Table of formation energy and density of states near the Fermi level for crystals of four elements

This table holds the formation energy and density of states near the Fermi level of 17 crystals of four elements. The numbers come from PBEsol calculations run in SIESTA.

```
crystal       structure  formation energy (eV/atom)  DOS within 0.2 eV of the Fermi level (states/eV per atom)
Sr2VGaO6         P4/mmm                      -2.737                                                      0.089
Ti2Nb2CN3          Cmmm                      -1.561                                                      0.391
Ta2V3CN4         I4/mmm                      -1.191                                                      0.635
LiTa2InN4         I-4m2                      -0.899                                                      0.281
CaZrPt6B           P4mm                      -0.871                                                      0.274
ZrHfCo4Si4         Cmmm                      -0.854                                                      0.521
Ta2W3CN4         I4/mmm                      -0.651                                                      0.251
ZrTa3WC5             Cm                      -0.637                                                      0.322
Co2Pt2SiGe3          Pm                      -0.447                                                      0.229
LiLaAu4Ge4         P4mm                      -0.332                                                      0.422
Mg2ZrHfSi2        P-3m1                      -0.268                                                      0.679
CoCuSiGe         Pmc2_1                      -0.143                                                      0.315
AlB2AsP2           P3m1                      -0.115                                                      0.214
Ni3Pt2Si3Ge2       P3m1                      -0.087                                                      0.461
GaIn2FeTe6        P-6m2                      -0.013                                                      0.590
Co4AsC2Cl         P-6m2                       0.077                                                      0.544
GaBiAsP            Pmm2                       0.109                                                      0.280
```

Of all crystals in the table, GaBiAsP has the highest formation energy (0.109 eV/atom). Sr2VGaO6 has the lowest formation energy (-2.737 eV/atom). The formation energy does not tell you much about the density of states near the Fermi level here. We see no clear trend. Split the table into two groups. The 3 crystals that contain arsenic have a mean formation energy of 0.024 eV/atom. The rest have a mean of -0.764 eV/atom. CaZrPt6B and ZrHfCo4Si4 have almost the same formation energy, -0.871 eV/atom and -0.854 eV/atom. Their density of states near the Fermi level differs clearly: 0.274 states/eV per atom for CaZrPt6B, 0.521 states/eV per atom for ZrHfCo4Si4. These calculations do not show whether all of these crystals can be made. Some exist only on paper.